UPET 0.3.1 calculations at the PET-OMAD-S+D3(BJ) level supplied the mean nearest-neighbour distance and surface energy of the 8 films that contain phosphorus collected here.

```
crystal           crystal structure    film  mean nearest-neighbour distance (Å)  surface energy (J/m²)
Cd2PI(11-20)                   P3m1   8.7 Å                               2.5513                    0.5
Mg3P2(111)                    Pn-3m  13.8 Å                               2.5236                    0.7
Ga2InAs2P(11-20)               P3m1   6.1 Å                               2.4117                    0.9
Al2AsP(11-20)                   R3m   6.0 Å                               2.3580                    1.2
Al3As2P(11-20)                 P3m1   4.0 Å                               2.3553                    1.0
AlGeP(11-20)                   P3m1   7.8 Å                               2.3473                    1.3
AlGa2P3(100)                  I-4m2   5.8 Å                               2.3234                    1.3
GaAlP2(11-20)                  P3m1  11.5 Å                               2.3214                    1.2
```

Across the table, mean nearest-neighbour distances run from 2.3214 Å for GaAlP2(11-20) to 2.5513 Å for Cd2PI(11-20). Where the surface energy is higher, the mean nearest-neighbour distance is usually smaller. The rule does not hold for every pair. AlGeP(11-20) has a higher surface energy than GaAlP2(11-20) (1.3 J/m² against 1.2 J/m²), yet a larger mean nearest-neighbour distance (2.3473 Å against 2.3214 Å).